All entries in the table below, the shear modulus, lattice parameter a, maximum zone-centre phonon frequency without LO shift and elastic constant C44 of 7 crystals of space group F-43m that contain iridium, are results of calculations with PET-MAD-S 1.6 performed in UPET.

| crystal | shear modulus (GPa) | a (Å) | max. phonon at Γ, no LO shift (cm⁻¹) | C44 (GPa) |
|---|---|---|---|---|
| ScTiIr4 | 93 | 7.30 | 291.1 | 109 |
| TiCu4Ir | 88 | 6.69 | 391.1 | 82 |
| MgZrAlIr | 59 | 6.45 | 329.7 | 86 |
| TiAlIrW | 52 | 6.20 | 304.3 | 91 |
| MgZrInIr | 50 | 6.61 | 282.6 | 77 |
| MgZrTlIr | 32 | 6.67 | 259.4 | 56 |
| CaHfZnIr | 26 | 6.70 | 256.5 | 20 |

Of the crystals in the table, TiCu4Ir has the highest maximum zone-centre phonon frequency without LO shift, at 391.1 cm⁻¹, and CaHfZnIr the lowest, at 256.5 cm⁻¹. The maximum zone-centre phonon frequency without LO shift and the shear modulus broadly go together: where the maximum zone-centre phonon frequency without LO shift is higher, the shear modulus is usually higher as well. The tendency breaks down for MgZrAlIr and ScTiIr4: MgZrAlIr has the higher maximum zone-centre phonon frequency without LO shift of the two (329.7 cm⁻¹ against 291.1 cm⁻¹), yet its shear modulus (59 GPa) is lower than that of ScTiIr4 (93 GPa). A useful split is between the 3 crystals that contain titanium and the others. The mean maximum zone-centre phonon frequency without LO shift is 328.8 cm⁻¹ for the former and 282.1 cm⁻¹ for the latter.